Maximum zone-centre phonon frequency without LO shift, density and mean nearest-neighbour distance across crystals of three elements

Below, 8 crystals of three elements are compared by their maximum zone-centre phonon frequency without LO shift, density and mean nearest-neighbour distance. Every entry is a calculated result, obtained with MACE-MPA-0 in MACE 0.3.16.

<table>
<tr><th>crystal</th><th>structure</th><th>max. phonon at Γ, no LO shift (cm⁻¹)</th><th>density (g/cm³)</th><th>mean nearest-neighbour distance (Å)</th></tr>
<tr><td>ZrGe2O6</td><td>C222</td><td>871</td><td>3.08</td><td>1.78</td></tr>
<tr><td>CaAl2C2</td><td>P2/m</td><td>849</td><td>2.67</td><td>2.09</td></tr>
<tr><td>Ta3RhO8</td><td>P2/m</td><td>675</td><td>8.87</td><td>1.97</td></tr>
<tr><td>LiCoF4</td><td>I4_1/amd</td><td>480</td><td>3.14</td><td>1.86</td></tr>
<tr><td>Mg3SiTe</td><td>Pmmm</td><td>472</td><td>2.82</td><td>2.66</td></tr>
<tr><td>Ga5InP6</td><td>Cm</td><td>360</td><td>4.11</td><td>2.40</td></tr>
<tr><td>GaNi2As</td><td>Pmc2_1</td><td>232</td><td>7.85</td><td>2.37</td></tr>
<tr><td>Mg2CdAu</td><td>Heusler</td><td>216</td><td>7.74</td><td>2.92</td></tr>
</table>

The maximum zone-centre phonon frequency without LO shift ranges from 216 cm⁻¹ for Mg2CdAu to 871 cm⁻¹ for ZrGe2O6. In general, the mean nearest-neighbour distance falls as the maximum zone-centre phonon frequency without LO shift rises, though not in every case. The tendency does not hold for CaAl2C2 and LiCoF4: CaAl2C2 has the higher maximum zone-centre phonon frequency without LO shift, 849 cm⁻¹ against 480 cm⁻¹, but a larger mean nearest-neighbour distance, 2.09 Å against 1.86 Å. With maximum zone-centre phonon frequencies without LO shift of 480 cm⁻¹ and 472 cm⁻¹, LiCoF4 and Mg3SiTe are close in maximum zone-centre phonon frequency without LO shift. In mean nearest-neighbour distance they are far apart, at 1.86 Å and 2.66 Å.